Calculations with HSE06@PBE, performed in GPAW, provide the minimum direct gaps of the 14 crystals that contain carbon shown below. For the relaxation of the structures, which was done first, PBEsol was used. The chemical formula fixes the mean atomic mass, so this quantity requires no calculation.

```
crystal    structure  minimum direct gap (eV)  mean atomic mass (u)
Si2GeC3         P3m1                    4.101                  27.5
CaC2            C2/c                    3.916                  21.4
SrC2S2N2        C2/c                    5.000                  29.1
CaSe3C          R-3c                    1.971                  57.8
Li2CN2        I4/mmm                    4.830                  10.8
Si2CN4        P2_1/m                    3.960                  17.7
BaC2            C2/m                    3.708                  53.8
CaH2CS3Cl       C2/m                    1.283                  23.2
BaCSNCl       P2_1/m                    5.249                  46.2
CaCO3           R-3c                    7.381                  20.0
BPC2          P222_1                    1.567                  16.5
SiSnC2         P-4m2                    2.816                  42.7
CdCO3           Pnma                    4.180                  34.5
SiCO4             P2                    8.681                  17.3
```

No clear relation between the minimum direct gap and the mean atomic mass is apparent in this table. The 3 crystals that contain oxygen have a mean minimum direct gap of 6.747 eV, compared with 3.491 eV for the rest.